Calculated density and volume per atom for crystals that contain gold

We calculated density and volume per atom for 20 crystals that contain gold with PET-OMAD-S, running UPET. The values follow. The mean atomic mass is not a calculated result but follows from the formula.

| crystal | structure | density (g/cm³) | volume per atom (Å³) | mean atomic mass (u) |
|---|---|---|---|---|
| K10Au2As3P | P3m1 | 3.263 | 33.10 | 65.0 |
| RbAuO2 | Cmcm | 6.043 | 21.60 | 78.6 |
| Al2CuAu | P2/m | 8.836 | 14.77 | 78.6 |
| ScAuSi | P-62m | 8.808 | 16.97 | 90.0 |
| LiCuAu2Se2 | P-6m2 | 10.476 | 16.44 | 103.7 |
| In3AuAs2Se2 | P-4m2 | 6.362 | 27.71 | 106.2 |
| YAu2Si2 | I4/mmm | 9.960 | 17.97 | 107.8 |
| In2Cu3Au3 | Amm2 | 13.050 | 16.08 | 126.4 |
| AuSbTeSe | R3m | 9.003 | 24.22 | 131.3 |
| InAg4Au2Sn | P3m1 | 11.896 | 18.48 | 132.4 |
| CaHfAu2Sn4 | P4/mmm | 10.450 | 21.60 | 135.9 |
| InAgAu | R3m | 12.390 | 18.75 | 139.9 |
| CuAu3Sb4 | P2/m | 10.726 | 22.09 | 142.7 |
| AuRh | P4/nmm | 16.350 | 15.23 | 149.9 |
| InAu | Cm | 12.597 | 20.55 | 155.9 |
| ZnAu3 | Cu3Au type | 16.893 | 16.13 | 164.1 |
| InAu2 | I4/mmm | 15.066 | 18.69 | 169.6 |
| Au3Sn | Fm-3m | 15.818 | 18.62 | 177.4 |
| Au10SbAs | R32 | 17.009 | 17.62 | 180.5 |
| LuAu | CsCl type | 14.546 | 21.23 | 186.0 |

A higher mean atomic mass tends to go with a higher density, though not without exceptions. CuAu3Sb4 and In2Cu3Au3 go against this tendency. The mean atomic mass of CuAu3Sb4 is 142.7 u and that of In2Cu3Au3 is 126.4 u, but the density of CuAu3Sb4, 10.726 g/cm³, is lower than that of In2Cu3Au3, 13.050 g/cm³. Although the atoms of CuAu3Sb4 are heavier than those of In2Cu3Au3, CuAu3Sb4 is less dense. The reason is the volume per atom, 22.09 Å³ for CuAu3Sb4 against 16.08 Å³ for In2Cu3Au3. Split by whether they contain selenium, the crystals give mean densities of 8.614 g/cm³ for the 3 that do and 11.982 g/cm³ for the others. At the ends of the density range stand K10Au2As3P, with 3.263 g/cm³, and Au10SbAs, with 17.009 g/cm³.